Below are 11 crystals that contain titanium with their formation energy, density and mean nearest-neighbour distance, calculated with rVV10 using the unnamed code. The mean atomic mass is set by the formula alone, not by the calculations.

<table>
<tr><th>crystal</th><th>structure</th><th>formation energy (eV/atom)</th><th>density (g/cm³)</th><th>mean nearest-neighbour distance (Å)</th><th>mean atomic mass (u)</th></tr>
<tr><td>HfTi2GeSe8</td><td>Pmm2</td><td>-0.76</td><td>5.4</td><td>2.541</td><td>81.6</td></tr>
<tr><td>TiSnPb2S6</td><td>Fm-3m</td><td>-0.54</td><td>5.4</td><td>2.626</td><td>77.3</td></tr>
<tr><td>ZrTiSe4</td><td>C2/m</td><td>-1.18</td><td>5.2</td><td>2.626</td><td>75.8</td></tr>
<tr><td>Ti4Te3Se4S</td><td>Pm</td><td>-0.85</td><td>5.3</td><td>2.613</td><td>76.9</td></tr>
<tr><td>TiSi2SnC2</td><td>P3m1</td><td>0.13</td><td>4.7</td><td>2.091</td><td>41.1</td></tr>
<tr><td>TiSe2</td><td>R-3m</td><td>-1.07</td><td>4.9</td><td>2.583</td><td>68.6</td></tr>
<tr><td>Hf2TiSe4S2</td><td>C2/m</td><td>-1.34</td><td>6.1</td><td>2.587</td><td>87.2</td></tr>
<tr><td>TiMo3Se3S5</td><td>P3m1</td><td>-0.75</td><td>5.2</td><td>2.479</td><td>61.1</td></tr>
<tr><td>TiSi2C3</td><td>P3m1</td><td>0.37</td><td>3.6</td><td>1.845</td><td>23.3</td></tr>
<tr><td>Ti3WTeSe5S2</td><td>P3m1</td><td>-0.85</td><td>5.7</td><td>2.563</td><td>76.2</td></tr>
<tr><td>TiVTe4</td><td>P2/m</td><td>-0.44</td><td>6.2</td><td>2.766</td><td>101.5</td></tr>
</table>

There is a clear tendency here. Where the mean atomic mass is higher, the mean nearest-neighbour distance is usually larger too. HfTi2GeSe8 and ZrTiSe4 run the other way. The mean atomic mass of HfTi2GeSe8, at 81.6 u, is higher than the 75.8 u of ZrTiSe4, yet the mean nearest-neighbour distance of HfTi2GeSe8 is smaller, at 2.541 Å against 2.626 Å. The largest mean nearest-neighbour distance belongs to TiVTe4 (2.766 Å), the smallest mean nearest-neighbour distance to TiSi2C3 (1.845 Å).